# Comparing crystals that contain scandium by effective electron masses

In this example, GPAW 26.7.0 and RPBE were used to calculate the effective electron masses for 10 crystals that contain scandium, and the results are collected in the table below. One detail to keep in mind is that the crystal structures were relaxed with PBE before these calculations were made. Only the mean atomic mass is not calculated here. It is simply derived from the formula of each crystal.

| crystal | structure | mean atomic mass (u) | electron mass (mₑ) |
|---|---|---|---|
| Y3Sc2InN6 | P3m1 | 46 | 0.329 |
| YScAlInN4 | Cm | 41 | 0.438 |
| Sc2InN3 | Immm | 41 | 0.435 |
| ScAl2BiO6 | R3 | 40 | 0.646 |
| Sc5In2N7 | C2/m | 39 | 0.483 |
| Sc3InO6 | Cm | 35 | 0.637 |
| Sc2GaN3 | Immm | 34 | 0.394 |
| Sc3Al3Ga2N8 | P3m1 | 29 | 0.293 |
| Sc5AlN6 | P31m | 28 | 0.484 |
| Li2Sc2SiGe3O12 | P1 | 27 | 0.619 |

- A quick scan shows that the effective electron mass ranges from 0.293 mₑ for Sc3Al3Ga2N8 up to 0.646 mₑ for ScAl2BiO6.
- In this set of crystals, the mean atomic mass does not tell us much about the effective electron mass. The two show no clear connection.
- On average, the effective electron mass is 0.634 mₑ for the 3 crystals that contain oxygen and 0.408 mₑ for the remaining ones.